For 13 crystals of space group Amm2, the minimum direct gaps were calculated with PBE using GPAW, and the results are collected in the table. The calculations started from crystal structures that had been relaxed with r2SCAN. The column for mean atomic mass was filled in from the formulas, not from the calculations. The results did not tell us which of these crystals can actually be made, and some of them have so far existed only on paper.

| crystal | mean atomic mass (u) | minimum direct gap (eV) |
|---|---|---|
| SrCaTi2O6 | 31.9 | 2.47 |
| Ba3ZrTi2O9 | 49.5 | 2.98 |
| Sr2HfTiO6 | 49.8 | 2.89 |
| Ba3SrTi2O8 | 51.7 | 1.99 |
| HfTiSn2O6 | 56.0 | 1.96 |
| Zr3HfS8 | 59.1 | 0.94 |
| CaHf2SnO6 | 61.2 | 3.32 |
| Ba3SrSn2O8 | 61.8 | 2.81 |
| SrHf2SnO6 | 65.9 | 3.43 |
| Al4Sb3As | 68.5 | 0.49 |
| PbZrO3 | 69.3 | 2.90 |
| Ba3SrHf2O8 | 70.3 | 3.70 |
| Zr3HfSe8 | 90.3 | 0.47 |

In this set, the minimum direct gap was largest for Ba3SrHf2O8, with 3.70 eV, and smallest for Zr3HfSe8, with 0.47 eV. The mean atomic mass did not follow the minimum direct gap in any clear way across these crystals. We compared the 10 crystals that contain oxygen with the rest: their mean minimum direct gap was 2.85 eV, compared with 0.63 eV for the others.